Table of minimum direct gap and density for crystals that contain phosphorus

We calculated the minimum direct gap and density of 9 crystals that contain phosphorus with PBEsol in CP2K 2026.2. The table collects the results.

```
crystal    structure  minimum direct gap (eV)  density (g/cm³)
Al3SbAsP        P3m1                    0.490              3.5
Ga4As3P        P-43m                    0.527              5.0
K4CdP2          R-3m                    0.951              2.2
K4ZnP2          R-3m                    1.057              2.0
K4HgP2          R-3m                    1.060              2.8
Al3B2P5          R3m                    1.230              2.5
Ba2PI           R-3m                    1.498              4.5
Al2InAsP2      I-4m2                    1.575              3.6
AlInP2         P-4m2                    1.580              3.7
```

Of all entries, AlInP2 has the largest minimum direct gap and Al3SbAsP the smallest minimum direct gap, with 1.580 eV and 0.490 eV. Across the table, the density gives no clear indication of the minimum direct gap. The mean minimum direct gap is 0.864 eV for the 3 crystals that contain arsenic and 1.229 eV for the others.